Density, volume per atom and band gap of crystals of space group Cm

We calculated density, volume per atom and band gap for 8 crystals of space group Cm with LDA, using CP2K 2026.2, and put the results in the table below. The mean atomic mass is fixed by the formula alone and isn't an output of the calculations. With LDA, calculated volumes tend to be slightly too small, and so the densities are slightly too high.

| crystal | mean atomic mass (u) | density (g/cm³) | volume per atom (Å³) | band gap (eV) |
|---|---|---|---|---|
| Ga5In3As8 | 81 | 5.551 | 24.165 | 0.000 |
| Zn3CdHg2O6 | 67 | 8.150 | 13.681 | 0.000 |
| Si4GeSn2C5 | 40 | 5.130 | 13.013 | 0.000 |
| Si7Ge3Sn2 | 54 | 4.113 | 21.930 | 0.000 |
| Cd4TeSe2S | 96 | 5.660 | 28.137 | 0.176 |
| SiGe7 | 67 | 5.182 | 21.489 | 0.389 |
| AlGaIn2As3P | 73 | 5.007 | 24.129 | 0.449 |
| Si13Ge | 31 | 2.635 | 19.706 | 0.506 |

The range of density runs from 2.635 g/cm³ for Si13Ge up to 8.150 g/cm³ for Zn3CdHg2O6. There's a general trend here: the higher the density, the higher the mean atomic mass, more or less. It doesn't hold for Zn3CdHg2O6 compared with Ga5In3As8. Its density is higher (8.150 g/cm³ against 5.551 g/cm³), yet its mean atomic mass, at 67 u, is lower than that of Ga5In3As8, at 81 u. So Ga5In3As8 has the heavier atoms and still the lower density. The reason is space: its atoms take up 24.165 Å³ each, against 13.681 Å³ for Zn3CdHg2O6. If you split off the 4 crystals that contain germanium, their average density is 4.265 g/cm³, compared with 6.092 g/cm³ for the others. The density of Si4GeSn2C5 is 5.130 g/cm³, that of SiGe7 is 5.182 g/cm³, so hardly any difference. Their mean atomic mass, though, is 40 u versus 67 u.